9 crystals that contain sulfur. Columns: Fermi velocity and density of states near the Fermi level. Values calculated with r2SCAN+rVV10, run in VASP. Structures relaxed beforehand with r2SCAN+D3(BJ).

| crystal | structure | mean Fermi velocity (×10⁵ m/s) | DOS within 0.2 eV of the Fermi level (states/eV per atom) |
|---|---|---|---|
| NbTeS | R3m | 2.1 | 1.0 |
| TaTeS | R3m | 2.5 | 0.8 |
| TaSeS | R3m | 2.8 | 0.7 |
| AsS | wurtzite | 3.8 | 0.7 |
| NbS2 | R-3m | 4.5 | 0.6 |
| NbS2 | CdI2 type | 4.5 | 0.6 |
| CuS | Pmmn | 4.3 | 0.6 |
| TaS2 | R-3m | 5.3 | 0.5 |
| AsS | NiAs type | 9.4 | 0.4 |

Crystals with a higher Fermi velocity mostly have a lower density of states near the Fermi level. The highest Fermi velocity belongs to AsS (NiAs type) (9.4 ×10⁵ m/s) and the lowest to NbTeS (2.1 ×10⁵ m/s).